Elastic constant C33, shear modulus and density for a set of crystals of space group P-6m2

We calculated the elastic constant C33, shear modulus and density of 16 crystals of space group P-6m2 with PET-OMAD-S, using UPET 0.3.1. The results are collected in the table.

```
crystal     C33 (GPa)  shear modulus (GPa)  density (g/cm³)
K2Be2BiAs       45.19                   24             4.13
Mg6GaSb         65.29                   14             3.27
Cs2GeCS         73.87                   17             4.99
Sc3Hf           97.23                   30             5.68
NaCa6LiN2      100.34                    7             1.76
Hf2Be2AlSb     129.17                   63             8.99
Cd3Sn3B2C2     129.45                   32             7.02
LiHfGa         131.25                   50             8.59
Zr4AlCd        172.65                   39             6.76
Al3Rh          228.45                   41             5.02
Zr4AlInN2      230.57                   80             6.71
Zr5MoN6        418.60                  129             7.75
Hf3MoN4        446.25                  130            13.06
NiRu2Mo        479.12                  107            11.21
ZrTaNb2N4      490.58                  156             9.94
NbIr6Mo        654.96                  179            19.35
```

On the whole, a higher density goes together with a higher shear modulus in this table. The tendency does not hold for Hf2Be2AlSb and Zr5MoN6. With 8.99 g/cm³ against 7.75 g/cm³, Hf2Be2AlSb has the higher density, but with 63 GPa against 129 GPa, its shear modulus is lower. The highest density in the table belongs to NbIr6Mo, at 19.35 g/cm³. The lowest belongs to NaCa6LiN2, at 1.76 g/cm³. The 4 crystals that contain molybdenum have a mean density of 12.84 g/cm³. For the others, the mean is 6.07 g/cm³.